Computed volume per atom and density for crystals that contain gallium

The volume per atom and density of 16 crystals that contain gallium were computed with optB88-vdW. VASP was used for all runs, and the table shows the results.

```
crystal	structure	volume per atom (Å³)	density (g/cm³)
GaB5P3N3	P-6m2	13.520	2.6
Li3Ga2	R-3m	15.174	3.5
AlGaPN	I-4m2	13.328	4.4
GaB5Sb3N3	P-6m2	15.986	4.6
Ga2InAs2P	P3m1	24.579	4.9
AlGaO3	Imma	9.329	5.2
Ga2SbAs	R3m	26.781	5.2
Ga2InSbAs2	P3m1	27.654	5.3
Ga2AsN	R3m	17.352	5.5
ScGaN2	R-3m	10.557	5.6
Ga2O3	C2/m	10.845	5.7
Ga2CdO4	spinel	11.798	6.4
TiGa2Ag	P3m1	17.463	7.0
Zr2GaSb3	P-4m2	22.958	7.4
GaBiN2	R-3m	13.341	9.5
GaPd5P	P4/mmm	15.158	9.9
```

Ga2InSbAs2 has the largest volume per atom in the table, 27.654 Å³. AlGaO3 has the smallest, 9.329 Å³. The density does not follow the volume per atom in any clear way here. We compute density from two numbers: the mean atomic mass and the volume per atom. The mass in u divided by the volume in Å³, times 1.6605, gives g/cm³. The 4 crystals that contain arsenic have a mean volume per atom of 24.091 Å³. The others have a mean of 14.121 Å³.